Results on longitudinal speed of sound, volume per atom and Young's modulus for crystals that contain oxygen

For 7 crystals that contain oxygen, the longitudinal speed of sound, volume per atom and Young's modulus have been calculated with r2SCAN, using the unnamed plane-wave code. The results are collected in the table below.

\begin{tabular}{lrrrr}
\hline
crystal & structure & longitudinal speed of sound (km/s) & volume per atom (Å³) & Young's modulus (GPa) \\
\hline
Hf2SiGeO8 & Cmmm & 7.46 & 10.5 & 338.3 \\
CeZr3O8 & Pm-3m & 7.61 & 11.6 & 269.2 \\
YScGa2O6 & R3 & 7.30 & 11.2 & 205.0 \\
TaPO5 & P4/nmm & 6.51 & 11.9 & 193.7 \\
LaTaO4 & P2/c & 5.48 & 13.8 & 165.7 \\
ZrHfO4 & I-4m2 & 6.21 & 14.2 & 126.7 \\
YCd4SbO4 & P4/mmm & 4.42 & 17.9 & 88.3 \\
\hline
\end{tabular}

The table shows a tendency for the Young's modulus to decrease as the volume per atom increases, though not without exceptions. CeZr3O8 and YScGa2O6 form an exception: the larger volume per atom belongs to CeZr3O8 (11.6 Å³, compared with 11.2 Å³), whereas its Young's modulus (269.2 GPa) is higher than that of YScGa2O6 (205.0 GPa). Among all entries, the volume per atom is largest for YCd4SbO4, with 17.9 Å³, and smallest for Hf2SiGeO8, with 10.5 Å³.